Crystals of three elements: elastic constant C44 and minimum direct gap

We compute the elastic constant C44 and minimum direct gap of 7 crystals of three elements with PW91, using GPAW, and collect the results in the table.

| crystal | C44 (GPa) | minimum direct gap (eV) |
|---|---|---|
| LaH2F (P6/mmm) | 5 | 2.479 |
| Al4SbAs3 (P-43m) | 47 | 0.760 |
| GaBP2 (P3m1) | 63 | 0.878 |
| BaSnO3 (cubic perovskite) | 93 | 1.031 |
| ScInN2 (P4/mmm) | 128 | 0.752 |
| YAlN2 (P4/mmm) | 147 | 0.382 |
| ScAlN2 (P4/mmm) | 200 | 0.755 |

ScAlN2 shows the highest elastic constant C44 in the table (200 GPa), while LaH2F shows the lowest (5 GPa). Where the minimum direct gap is larger, the elastic constant C44 is usually lower. BaSnO3 and Al4SbAs3 run against this tendency: BaSnO3 has the larger minimum direct gap of the two (1.031 eV against 0.760 eV), yet its elastic constant C44, 93 GPa, is higher than that of Al4SbAs3, 47 GPa. The mean elastic constant C44 reaches 158 GPa among the 3 crystals that contain nitrogen and 52 GPa among the rest. A minimum direct gap of 0.760 eV for Al4SbAs3 and 0.752 eV for ScInN2 puts the two close together, but the elastic constant C44 sets them apart: 47 GPa against 128 GPa.